**On the basal-plane phonon-limited resistivity at 300 K, product of resistivity and mean free path and maximum zone-centre phonon frequency without LO shift of crystals of space group P4/mmm**

Calculations with PBEsol in the unnamed plane-wave code provide the basal-plane phonon-limited resistivity at 300 K, product of resistivity and mean free path and maximum zone-centre phonon frequency without LO shift of the 8 crystals of space group P4/mmm gathered in the table below. The mean atomic mass is listed alongside the calculated values, although it follows simply from the composition given by the formula.

| crystal | basal-plane phonon-limited resistivity at 300 K (μΩ cm) | mean atomic mass (u) | resistivity × mean free path (×10⁻¹⁶ Ω m²) | max. phonon at Γ, no LO shift (cm⁻¹) |
|---|---|---|---|---|
| CuRu3 | 15 | 91.69 | 5.06 | 245.47 |
| NbMo2 | 4 | 94.94 | 7.22 | 260.85 |
| TiTa2Mo3 | 11 | 116.27 | 5.57 | 272.85 |
| Ti2CuW | 28 | 85.78 | 8.31 | 296.65 |
| Ta2VMo3 | 5 | 116.78 | 6.73 | 301.98 |
| AlNi | 6 | 42.84 | 7.33 | 303.50 |
| AlNiCu2 | 6 | 53.19 | 7.62 | 321.33 |
| NiPdSi4 | 20 | 46.24 | 12.64 | 368.46 |

The largest product of resistivity and mean free path in the table belongs to NiPdSi4 and the smallest to CuRu3, the two values being 12.64 ×10⁻¹⁶ Ω m² and 5.06 ×10⁻¹⁶ Ω m². The product of resistivity and mean free path broadly follows the maximum zone-centre phonon frequency without LO shift, so that crystals whose maximum zone-centre phonon frequency without LO shift is higher tend to have a product of resistivity and mean free path that is larger too. A departure from this tendency is seen for AlNi and Ti2CuW. Of the two, AlNi has the higher maximum zone-centre phonon frequency without LO shift, 303.50 cm⁻¹ compared with 296.65 cm⁻¹, whereas its product of resistivity and mean free path, 7.33 ×10⁻¹⁶ Ω m², is smaller than the 8.31 ×10⁻¹⁶ Ω m² of Ti2CuW. A mean product of resistivity and mean free path of 9.20 ×10⁻¹⁶ Ω m² is found for the 3 crystals that contain nickel, and of 6.58 ×10⁻¹⁶ Ω m² for the rest.